For 11 crystals of three elements, the table gives the density and mean nearest-neighbour distance as calculated with PBEsol in Quantum ESPRESSO 7.5.

```
crystal	structure	density (g/cm³)	mean nearest-neighbour distance (Å)
Rb2PdBr6	Fm-3m	4.6	2.737
Mn5CdSe	P4/mmm	7.8	2.508
Mg3Zn2O5	R-3m	5.0	2.111
Na3AsS4	I-43m	2.6	2.446
Cs5Br4Cl	I4/m	3.7	3.516
CrNi2S4	spinel	4.8	2.171
Zr6CO	P312	6.6	2.257
LaInAg2	Heusler	8.7	3.077
CdSn3Te4	P-43m	4.9	2.924
AlWMo	I4mm	11.1	2.671
As3Se2S	P-3m1	5.7	2.700
```

Across the table, the mean nearest-neighbour distance gives no clear indication of the density. With almost equal mean nearest-neighbour distance (2.671 Å vs. 2.700 Å), AlWMo and As3Se2S still differ clearly in density (11.1 g/cm³ vs. 5.7 g/cm³). Among these crystals, Cs5Br4Cl has the largest mean nearest-neighbour distance, at 3.516 Å, and Mg3Zn2O5 the smallest mean nearest-neighbour distance, at 2.111 Å.